The table lists the maximum atomic spin moment, formation energy and volume per atom of 10 crystals of three elements. The values were calculated with PBE in VASP. The mean atomic mass is not a calculated result. It follows from the chemical formula.

```
crystal     structure  mean atomic mass (u)  max. spin moment of an atom (μB)  formation energy (eV/atom)  volume per atom (Å³)
Fe14CoNi        Pm-3m                 56.22                              2.51                      -0.006                  11.5
TaV2Fe9        P4/mmm                 65.45                              2.45                      -0.115                  12.1
GdAlO3           C2/m                 46.45                              6.77                      -3.063                  12.4
Mg6Ni16Ge7      Fm-3m                 54.94                              0.00                      -0.380                  13.2
MnPbO2           R-3m                 73.53                              3.68                      -1.137                  14.1
Sc3Fe4Ge4        Immm                 58.98                              1.90                      -0.507                  15.7
ZrMnMo           Amm2                 80.70                              1.34                      -0.124                  16.5
Ti5MnSn3     P6_3/mcm                 72.27                              0.03                      -0.329                  18.0
SrGaCo           Pbcm                 72.09                              0.10                      -0.099                  21.1
Rb2NiP2          Cmcm                 58.32                              0.00                      -0.456                  27.5
```

Rb2NiP2 has the largest volume per atom in the table (27.5 Å³). The smallest belongs to Fe14CoNi (11.5 Å³). The maximum atomic spin moment and the volume per atom tend to move in opposite directions. A larger maximum atomic spin moment usually goes with a smaller volume per atom.

ZrMnMo and Mg6Ni16Ge7 are an exception. ZrMnMo has the larger maximum atomic spin moment (1.34 μB against 0.00 μB). Yet its volume per atom is larger, at 16.5 Å³ against 13.2 Å³. The maximum atomic spin moment of GdAlO3, 6.77 μB, is larger than the 2.51 μB of Fe14CoNi. Even so, the volume per atom of GdAlO3 is larger, at 12.4 Å³ compared with 11.5 Å³ for Fe14CoNi. This is also an exception. Averaged over the 3 crystals that contain iron, the volume per atom is 13.1 Å³. Averaged over the others, it is 17.5 Å³.